The table lists the density of states near the Fermi level and Fermi velocity of 10 crystals that contain silicon, calculated with rSCAN in VASP. The geometries used here come from an earlier relaxation with PBE. The mean atomic mass is not a calculated result. It follows from the chemical formula.

```
crystal            mean atomic mass (u)  DOS within 0.2 eV of the Fermi level (states/eV per atom)  mean Fermi velocity (×10⁵ m/s)
TaWSiC (R3m)                     101.22                                                      0.702                            4.31
HfNbSiC (R3m)                     77.87                                                      0.682                            3.53
TaNbSiC (R3m)                     78.49                                                      0.649                            5.17
BaSi2 (P6/mmm)                    64.50                                                      0.628                            5.67
BaSi2 (I4/mmm)                    64.50                                                      0.359                            9.04
BaSi2 (CdI2 type)                 64.50                                                      0.299                            5.74
SiC (WC type)                     20.05                                                      0.272                           11.17
Pt2Si (I4/mmm)                   139.41                                                      0.239                           11.08
Si2GeC (R3m)                      35.20                                                      0.190                            6.31
Si3C (R3m)                        24.07                                                      0.164                            6.48
```

Most crystals with a higher Fermi velocity show a lower density of states near the Fermi level. The tendency does not hold for SiC and Si3C. Although SiC has the higher Fermi velocity, 11.17 ×10⁵ m/s against 6.48 ×10⁵ m/s, its density of states near the Fermi level of 0.272 states/eV per atom is higher than the 0.164 states/eV per atom of Si3C. The density of states near the Fermi level ranges from 0.164 states/eV per atom for Si3C to 0.702 states/eV per atom for TaWSiC. With a Fermi velocity of 5.67 ×10⁵ m/s for BaSi2 (P6/mmm) and 5.74 ×10⁵ m/s for BaSi2 (CdI2 type), the two are almost equal in Fermi velocity. Their density of states near the Fermi level, at 0.628 states/eV per atom and 0.299 states/eV per atom, is not.